# Volume per atom and density of crystals that contain germanium

The table lists the volume per atom and density of 9 crystals that contain germanium, calculated with PBEsol in Quantum ESPRESSO. Unlike the other columns, the mean atomic mass was derived from the formula.

```
crystal,mean atomic mass (u),volume per atom (Å³),density (g/cm³)
ZnGeCS (P3m1),46,14.92,5.1
Cs3AuGe4 (Pmmn),111,35.04,5.2
SiGeO4 (Pmmm),27,8.60,5.3
Ti3GeC2 (P6_3/mmc),40,12.00,5.5
Ti4Ni4Si3Ge (Pm),49,12.97,6.2
MoSiGe (P4/mmm),66,14.02,7.8
Mn4Co2SiGe (P-4m2),55,10.98,8.3
MnNi2Pd3Ge3 (Amm2),79,13.73,9.5
ZrTaGe2 (Pmm2),104,17.63,9.8
```

- Among the listed crystals, the volume per atom is largest for Cs3AuGe4 (35.04 Å³) and smallest for SiGeO4 (8.60 Å³).
- With some exceptions, the crystals with a larger volume per atom are also those with a higher mean atomic mass.
- Although the volume per atom of ZnGeCS (14.92 Å³) is larger than that of Mn4Co2SiGe (10.98 Å³), the mean atomic mass of ZnGeCS (46 u) is lower than that of Mn4Co2SiGe (55 u).
- The 4 crystals that contain silicon have a mean volume per atom of 11.64 Å³, compared with 18.66 Å³ for the others.